The table lists the substitution energy and maximum atomic spin moment of 6 point defects in crystals that contain phosphorus, calculated with PBEsol in Quantum ESPRESSO.

| crystal | crystal structure | defect | substitution energy (eV) | max. spin moment of an atom (μB) |
|---|---|---|---|---|
| AlGa2P3 | P3m1 | Fe-doped, cell of 24 atoms | 1.85 | 2.35 |
| Na2Mn2AsP | P4mm | O-doped, cell of 24 atoms | −0.47 | 1.83 |
| TlPF6 | R-3m | Pb-doped, cell of 32 atoms | 2.31 | 0.37 |
| NbPO5 | P4/nmm | Sn-doped, cell of 28 atoms | 6.33 | 0.31 |
| In2PO5 | P-1 | As-doped, cell of 32 atoms | 6.23 | 0.22 |
| GaAlP2 | R3m | Sn-doped, +4.5% biaxial strain in the (0001) plane, cell of 28 atoms | 2.33 | 0.09 |

As a tendency, the substitution energy decreases as the maximum atomic spin moment increases, so crystals with a larger maximum atomic spin moment mostly show a lower substitution energy. An exception is Sn-doped NbPO5, whose maximum atomic spin moment of 0.31 μB is larger than that of Sn-doped GaAlP2 (0.09 μB), while its substitution energy, 6.33 eV, is higher than that of Sn-doped GaAlP2, 2.33 eV. The highest substitution energy belongs to Sn-doped NbPO5, at 6.33 eV, while O-doped Na2Mn2AsP has the lowest, at −0.47 eV. The defect energies are for neutral defects, with atoms exchanged with the pure elements.